**Crystals of space group P4/mmm: calculated elastic constant C13, elastic constant C44 and density of states near the Fermi level**

This table gives the elastic constant C13, elastic constant C44 and density of states near the Fermi level of 10 crystals of space group P4/mmm, as obtained from PBEsol calculations carried out in the unnamed code. The mean atomic mass in the table is not a result of the calculations. It follows directly from the chemical formula.

| crystal | C13 (GPa) | C44 (GPa) | DOS within 0.2 eV of the Fermi level (states/eV per atom) | mean atomic mass (u) |
|---|---|---|---|---|
| TiNb2Mo3 | 156 | 32.60 | 1.1 | 86.9 |
| TiNb2Ru3 | 212 | 81.23 | 0.9 | 89.5 |
| Mn6AlAuC2 | 101 | 87.29 | 0.7 | 57.8 |
| NbZnAu6 | 149 | 51.55 | 0.5 | 167.5 |
| Ba2MnFeO6 | 110 | 123.74 | 0.3 | 48.1 |
| Al4CuIr5 | 178 | 142.16 | 0.3 | 113.3 |
| Zn2CdCu | 89 | 40.07 | 0.2 | 76.7 |
| ZnCdSn2O4 | 96 | 34.44 | 0.2 | 59.9 |
| Hf3TiC4 | 104 | 171.15 | 0.1 | 78.9 |
| Li5HfAs2N | 18 | 41.64 | 0.1 | 41.9 |

The elastic constant C13 ranges from 18 GPa for Li5HfAs2N to 212 GPa for TiNb2Ru3. In most cases, a higher elastic constant C13 goes together with a higher mean atomic mass. The trend does not hold for Ba2MnFeO6 and Zn2CdCu. Although Ba2MnFeO6 has the higher elastic constant C13 of the two (110 GPa against 89 GPa), its mean atomic mass is lower than that of Zn2CdCu (48.1 u against 76.7 u). For the 3 crystals that contain niobium, the mean elastic constant C13 comes to 172 GPa. The other crystals give a mean of 99 GPa.